Calculations with PET-OMat-S in UPET 0.3.1 supply the density and volume per atom of the 10 crystals of space group Pmmn that contain oxygen gathered in the following table. The mean atomic mass in the table is not a result of the calculations but follows from the formula.

| crystal | mean atomic mass (u) | density (g/cm³) | volume per atom (Å³) |
|---|---|---|---|
| Ta2O5 | 63.13 | 7.412 | 14.1 |
| MgZnO2 | 30.42 | 5.087 | 9.9 |
| ZrHfO4 | 55.62 | 8.101 | 11.4 |
| Li2VAlO4 | 19.48 | 3.179 | 10.2 |
| MgCu2O3 | 33.23 | 5.298 | 10.4 |
| Sr2CdWO6 | 56.75 | 6.425 | 14.7 |
| Nb2O5 | 37.97 | 4.290 | 14.7 |
| HfNbO4 | 55.90 | 8.337 | 11.1 |
| HfTiO4 | 48.39 | 7.485 | 10.7 |
| HfGeO4 | 52.52 | 8.019 | 10.9 |

Crystals with a larger volume per atom mostly have a higher mean atomic mass as well. For Nb2O5, the volume per atom of 14.7 Å³ exceeds the 11.1 Å³ of HfNbO4, yet its mean atomic mass is lower, 37.97 u against 55.90 u, contrary to the trend.